**Computed mean nearest-neighbour distances for crystals that contain carbon**

The following 15 crystals that contain carbon are shown with mean nearest-neighbour distances. The calculations used PBE+D3(BJ) and were run in GPAW. Unlike the other values, the mean atomic mass follows directly from the formula.

| crystal | structure | mean atomic mass (u) | mean nearest-neighbour distance (Å) |
|---|---|---|---|
| CO2 | P4_32_12 | 14.7 | 1.38 |
| VPC2 | P6_3mc | 26.5 | 1.83 |
| GeC | P6_3/mmc | 42.3 | 1.87 |
| SiC | P3m1 | 20.0 | 1.89 |
| SiC | zinc blende | 20.0 | 1.89 |
| TaPC2 | P3m1 | 59.0 | 1.95 |
| VBiC2 | P6_3mc | 71.0 | 2.02 |
| SiC | NiAs type | 20.0 | 2.02 |
| GePbCO | P3m1 | 77.0 | 2.06 |
| As2TeC2 | P-3m1 | 60.3 | 2.09 |
| GeC | rock salt | 42.3 | 2.17 |
| YCI | C2/m | 75.9 | 2.24 |
| SrZrC2I2 | Cm | 76.1 | 2.27 |
| GePb6C5 | P31m | 114.7 | 2.33 |
| Ba3C | P6_3/mcm | 106.0 | 2.79 |

Most pairs of crystals follow one pattern. The one with the higher mean atomic mass also has the larger mean nearest-neighbour distance. An exception is GeC (P6_3/mmc). It has a higher mean atomic mass than SiC (NiAs type) (42.3 u and 20.0 u), yet a smaller mean nearest-neighbour distance (1.87 Å and 2.02 Å).